**Data brief on films with (010) faces: electron affinity, minimum direct gap and ionisation energy**

The table holds calculated electron affinity, minimum direct gap and ionisation energy for 10 films with (010) faces. All runs used TASK in VASP. The crystal structures were relaxed beforehand with HSE06.

| crystal | crystal structure | film | electron affinity (eV) | minimum direct gap (eV) | ionisation energy (eV) |
|---|---|---|---|---|---|
| Al4Sb2AsP(010) | Cm | 10.4 Å | 4.08 | 1.515 | 5.442 |
| Cd4HgTe4Se(010) | Imm2 | 11.4 Å | 3.91 | 1.556 | 5.465 |
| MgSn2Pb2Se5(010) | Imm2 | 12.0 Å | 2.68 | 1.848 | 4.244 |
| Sr2MgSb2(010) | Cmc2_1 | 8.8 Å | 1.05 | 1.912 | 2.957 |
| CdGeN2(010) | Pna2_1 | 13.7 Å | 3.69 | 2.044 | 5.641 |
| InAlN2(010) | Pna2_1 | 10.0 Å | 3.07 | 2.429 | 5.502 |
| Al4GaAsP4(010) | Cm | 3.9 Å | 3.13 | 3.240 | 6.209 |
| Mg2CdSe3(010) | Cc | 19.0 Å | 2.80 | 3.726 | 6.522 |
| NbAlO4(010) | P2_12_12 | 4.9 Å | 2.94 | 3.789 | 6.704 |
| GaHO2(010) | Pnma | 7.4 Å | 2.42 | 4.395 | 6.819 |

The ionisation energy and the minimum direct gap tend to rise together in this table. I note an exception in Al4Sb2AsP(010) and Sr2MgSb2(010). The ionisation energy is 5.442 eV for Al4Sb2AsP(010) and 2.957 eV for Sr2MgSb2(010), and the minimum direct gap is 1.515 eV and 1.912 eV, so the minimum direct gap of Al4Sb2AsP(010) is smaller.